Below are 8 crystals that contain beryllium. For each one the table gives the density and band gap, as calculated with r2SCAN in the unnamed code.

| crystal | structure | density (g/cm³) | band gap (eV) |
|---|---|---|---|
| BeCd4Te4Se | R3m | 5.5 | 1.02 |
| BeCd2Se3 | Cc | 5.4 | 1.78 |
| Zn3Be3Te4Se2 | P1 | 5.2 | 2.35 |
| Mg2BeCd2Te5 | R3m | 4.8 | 1.96 |
| VBe3O4 | Pm-3m | 4.0 | 0.97 |
| Mg4BeSe5 | I-4 | 3.4 | 3.46 |
| ZnBeS2 | I-42d | 3.4 | 3.56 |
| Na2Be2O3 | P2_1/c | 3.0 | 5.17 |

Crystals with a larger band gap tend to have a lower density, though there are exceptions. Exceptions exist. Take BeCd2Se3: its band gap, 1.78 eV, is larger than that of VBe3O4, 0.97 eV. Yet its density, 5.4 g/cm³, is higher than that of VBe3O4, 4.0 g/cm³. The 3 crystals that contain cadmium have a mean band gap of 1.59 eV. The rest average 3.10 eV. The table spans band gap values from 0.97 eV for VBe3O4 up to 5.17 eV for Na2Be2O3.